## Table of density and volume per atom for crystals that contain bismuth

The table lists the density and volume per atom of 15 crystals that contain bismuth, calculated with PBE in CP2K. The densities are slightly too low as a rule, since PBE usually gives volumes slightly larger than measured.

| crystal | density (g/cm³) | volume per atom (Å³) |
|---|---|---|
| AlBiO3 (R3m) | 8.21 | 11.485 |
| Na2NbBiO6 (R-3) | 5.63 | 13.102 |
| ScBiO3 (P6_3/mmc) | 6.34 | 15.822 |
| Ba2BiSbO6 (Fm-3m) | 6.95 | 16.761 |
| Sr4NbBiO8 (C2/m) | 5.43 | 17.052 |
| TaBiN2Cl2 (Cmmm) | 7.07 | 19.125 |
| Bi3SbAsClO4 (Cm) | 7.70 | 19.910 |
| TaNbGe2BiSb (Imm2) | 10.18 | 20.390 |
| TaNbBi2 (Cm) | 12.12 | 23.704 |
| Hf3Bi2S3 (P-62m) | 8.94 | 24.375 |
| Ge2BiSbTeSe4 (Cm) | 5.63 | 30.122 |
| MgBi2 (P6/mmm) | 7.86 | 31.127 |
| YBi (rock salt) | 7.70 | 32.108 |
| Ca2Bi (I4/mmm) | 4.66 | 34.347 |
| PbBi (rock salt) | 9.86 | 35.046 |

The largest volume per atom belongs to PbBi, at 35.046 Å³. The smallest volume per atom belongs to AlBiO3, at 11.485 Å³. No clear connection between the volume per atom and the density can be read from this table. To get the density, divide the mean atomic mass by the volume per atom. If the mass is in u and the volume in Å³, the factor 1.6605 converts the result to g/cm³. If we take only the 6 crystals that contain oxygen, the mean volume per atom is 15.689 Å³. The crystals outside this group give a mean of 27.816 Å³.